### Calculated ionisation energy, electron affinity and band gap of films with (0001) faces

The table below lists the ionisation energy, electron affinity and band gap of 10 films with (0001) faces, all calculated with LDA in Quantum ESPRESSO 7.5. The geometries used throughout were relaxed beforehand with PBEsol, a different method from the one used for the properties.

| crystal | crystal structure | film | ionisation energy (eV) | electron affinity (eV) | band gap (eV) |
|---|---|---|---|---|---|
| Na3Sb(0001) | P6_3/mmc | 4.7 Å | 2.95 | 2.4 | 0.538 |
| Ge15Sb2N18(0001) | – | 8 Å, Sb at the surface | 5.35 | 4.6 | 0.709 |
| MgTi2SnO6(0001) | – | 9 Å, Sn at the surface | 6.06 | 3.2 | 2.835 |
| MgTiO3(0001) | – | 9 Å, Mg at the surface | 6.33 | 2.7 | 3.605 |
| Si3N4(0001) | P6_3/m | 5.8 Å | 6.48 | 4.2 | 2.318 |
| Ge3N4(0001) | P6_3/m | 6.2 Å | 6.53 | 5.3 | 1.202 |
| YOF(0001) | R-3m | 12.5 Å | 6.71 | 2.1 | 4.577 |
| Al2O3(0001) | R-3c | 8.7 Å | 7.01 | 2.2 | 4.829 |
| Ga2O3(0001) | R-3c | 13.4 Å | 7.22 | 4.4 | 2.788 |
| SiO2(0001) | P3_121 | 10.9 Å | 8.62 | 5.0 | 3.660 |

Crystals with a larger band gap tend to have a higher ionisation energy as well, though not necessarily without exceptions. One departure concerns MgTi2SnO6(0001) and Ge3N4(0001). With 2.835 eV, MgTi2SnO6(0001) has a larger band gap than Ge3N4(0001) with 1.202 eV, but its ionisation energy is lower: 6.06 eV compared with 6.53 eV. Of the crystals listed, 6 contain oxygen. Their band gap averages 3.716 eV, against 1.192 eV for the remaining ones.